## Crystals of four elements and their band gaps

This table gives band gaps for 10 crystals of four elements. The values are not measured. They were calculated with HSE03, using VASP 6.6.1. All structures had first been relaxed with PBE. The properties were then calculated with another method. Unlike the other columns, the mean atomic mass is fixed by the formula and needs no calculation.

| crystal | structure | mean atomic mass (u) | band gap (eV) |
|---|---|---|---|
| InSbAsP | Pmm2 | 86 | 0.0 |
| ZnHgSeS | R3m | 94 | 0.5 |
| AlGa6InAs8 | Pm | 72 | 0.8 |
| Al2In4As3P3 | Cm | 69 | 1.0 |
| SrMg2SnH8 | P-3m1 | 22 | 1.6 |
| ScGaInN3 | P3m1 | 45 | 1.7 |
| La3Ti2N3O4 | Immm | 52 | 1.7 |
| La2ScInO6 | P4/mmm | 53 | 3.5 |
| Y2GeSnO7 | Cm | 44 | 4.7 |
| ZrHfTi2O8 | I-4m2 | 41 | 4.8 |

ZrHfTi2O8 has the largest band gap, 4.8 eV. InSbAsP has the smallest, 0.0 eV. Crystals with a higher mean atomic mass mostly have a smaller band gap. This is a tendency, not a strict rule. The tendency does not hold for La2ScInO6 and SrMg2SnH8. For La2ScInO6, the mean atomic mass is 53 u and the band gap is 3.5 eV. For SrMg2SnH8, they are 22 u and 1.6 eV. So La2ScInO6 has the higher mean atomic mass but the larger band gap. The mean band gap is 3.7 eV for the 4 crystals that contain oxygen and 0.9 eV for the crystals that do not.